**A table of mean nearest-neighbour distance, shear modulus, transverse speed of sound and formation energy for crystals that contain tungsten**

The table below lists the mean nearest-neighbour distance, shear modulus, transverse speed of sound and formation energy of 11 crystals that contain tungsten, all calculated with MACE-MPA-0 in MACE.

```
crystal,structure,mean nearest-neighbour distance (Å),shear modulus (GPa),transverse speed of sound (km/s),formation energy (eV/atom)
TiW2,CdI2 type,2.73,96.2,2.594,-0.0805
RhIrW6,Pm-3,2.55,105.2,2.354,-0.0033
HfWN2,P-3m1,2.23,108.7,2.722,-0.7162
Ta2ReW3,Cmm2,2.73,114.2,2.494,-0.0385
W3SiGe5,Fmm2,2.65,134.6,3.421,-0.0142
Co5IrW2,Amm2,2.52,148.4,3.195,-0.1236
VWSi4,I4_1/amd,2.58,152.7,4.574,-0.4029
WSiGe,Cm,2.61,159.6,3.820,-0.1400
HfW5CN5,P3m1,2.19,170.6,3.297,-0.3177
W2Si3Ge,P4mm,2.61,177.7,4.124,-0.2454
TaW3Si8,Cmmm,2.62,180.9,4.327,-0.3721
```

The transverse speed of sound ranges from 2.354 km/s for RhIrW6 up to 4.574 km/s for VWSi4. Where the transverse speed of sound is higher, the shear modulus tends to be higher too. The trend does not hold for VWSi4 and HfW5CN5. The transverse speed of sound of VWSi4 (4.574 km/s) exceeds that of HfW5CN5 (3.297 km/s), while the shear modulus of VWSi4 (152.7 GPa) is lower than the 170.6 GPa of HfW5CN5. The mean transverse speed of sound reaches 4.053 km/s in the 5 crystals that contain silicon and 2.776 km/s in the remaining crystals.